The following table gives surface energy and mean nearest-neighbour distance for 9 films that contain phosphorus. The values were obtained with PET-OMAD-S, as implemented in UPET 0.3.1.

| crystal | crystal structure | film | surface energy (J/m²) | mean nearest-neighbour distance (Å) |
|---|---|---|---|---|
| BP(110) | zinc blende | 8.0 Å | 2.25 | 1.9159 |
| Ga2In3P5(100) | I-4m2 | 4.1 Å | 0.63 | 2.3925 |
| ZrMoP2(11-20) | P-6m2 | 9.9 Å | 2.19 | 2.4487 |
| In2AsP(110) | I-42d | 8.5 Å | 0.60 | 2.5535 |
| AgP2(001) | P2_1/c | 10.7 Å | 1.07 | 2.2540 |
| Ga3Bi2P(100) | Imm2 | 6.4 Å | 0.43 | 2.4808 |
| ZnSnAsP(11-20) | R3m | 4.1 Å | 0.54 | 2.4106 |
| Al2GaAsP2(010) | Imm2 | 11.7 Å | 1.02 | 2.3621 |
| CaZn2P2(11-20) | P-3m1 | 6.0 Å | 0.89 | 2.4618 |

The surface energy ranges from 0.43 J/m² for Ga3Bi2P(100) to 2.25 J/m² for BP(110). In general, the mean nearest-neighbour distance is smaller where the surface energy is higher. ZrMoP2(11-20) and Ga2In3P5(100) run against this tendency. The surface energy is 2.19 J/m² for ZrMoP2(11-20) and 0.63 J/m² for Ga2In3P5(100), but the mean nearest-neighbour distance of ZrMoP2(11-20), 2.4487 Å, is larger than that of Ga2In3P5(100), 2.3925 Å.